Crystals that contain oxygen, calculated minimum direct gaps

For 12 crystals that contain oxygen we calculated the minimum direct gaps with r2SCAN in VASP. The values are set out in the following table. All structures were first relaxed at the r2SCAN+D3(BJ) level. The mean atomic mass column comes from the formula alone and involves no calculation.

```
crystal  structure  mean atomic mass (u)  minimum direct gap (eV)
Si2H2O3        R-3                    15                    7.010
VO4           C2/c                    23                    1.556
CrO3          Ama2                    25                    2.067
MgSnO2      P2_1/m                    44                    2.626
SnO2        P6_3mc                    50                    2.391
ZnSnO2        P4mm                    54                    1.457
P8Se11O         P1                    57                    2.075
MgSn5O6       P4mm                    59                    1.625
ZnSn5O6         Pm                    63                    1.933
SnO         Pmn2_1                    67                    2.339
BiBrO       P4/nmm                   102                    2.782
PbO           Pbcm                   112                    2.695
```

For this set of crystals, knowing the mean atomic mass gives little guide to the minimum direct gap. For minimum direct gap, the extremes are Si2H2O3 at 7.010 eV and ZnSnO2 at 1.457 eV, the former being the largest and the latter the smallest in the table.